For 10 films with (110) faces, band gap, ionisation energy and electron affinity were calculated with PBE, using the unnamed plane-wave code. The results are collected below.

<table>
<tr><th>crystal</th><th>crystal structure</th><th>film</th><th>band gap (eV)</th><th>ionisation energy (eV)</th><th>electron affinity (eV)</th></tr>
<tr><td>Sc3InN4(110)</td><td>P4/mmm</td><td>4.6 Å</td><td>0.99</td><td>3.8</td><td>2.836</td></tr>
<tr><td>SiC(110)</td><td>zinc blende</td><td>13.9 Å, H-capped</td><td>1.68</td><td>5.1</td><td>3.386</td></tr>
<tr><td>Ge(110)</td><td>diamond</td><td>6.1 Å, H-capped</td><td>1.07</td><td>4.6</td><td>3.540</td></tr>
<tr><td>NaFeF3(110)</td><td>Cmcm</td><td>9.0 Å</td><td>0.32</td><td>4.1</td><td>3.783</td></tr>
<tr><td>GaAs(110)</td><td>zinc blende</td><td>8.1 Å</td><td>1.08</td><td>5.0</td><td>3.876</td></tr>
<tr><td>InP(110)</td><td>–</td><td>8 Å, P at the surface</td><td>1.22</td><td>5.2</td><td>4.028</td></tr>
<tr><td>AlP(110)</td><td>–</td><td>8 Å, P at the surface</td><td>1.46</td><td>5.8</td><td>4.320</td></tr>
<tr><td>InAs(110)</td><td>zinc blende</td><td>17.5 Å</td><td>0.33</td><td>4.8</td><td>4.501</td></tr>
<tr><td>TaAgS3(110)</td><td>Cmcm</td><td>9.9 Å</td><td>0.24</td><td>5.6</td><td>5.347</td></tr>
<tr><td>GeO2(110)</td><td>rutile</td><td>15.9 Å</td><td>1.23</td><td>7.8</td><td>6.553</td></tr>
</table>

At 6.553 eV, the electron affinity of GeO2(110) is the largest in the table. At 2.836 eV, that of Sc3InN4(110) is the smallest. Crystals with larger electron affinities mostly have higher ionisation energies as well. NaFeF3(110) and SiC(110) go against this. NaFeF3(110) has the larger electron affinity (3.783 eV against 3.386 eV), yet its ionisation energy, 4.1 eV, is lower than that of SiC(110), 5.1 eV.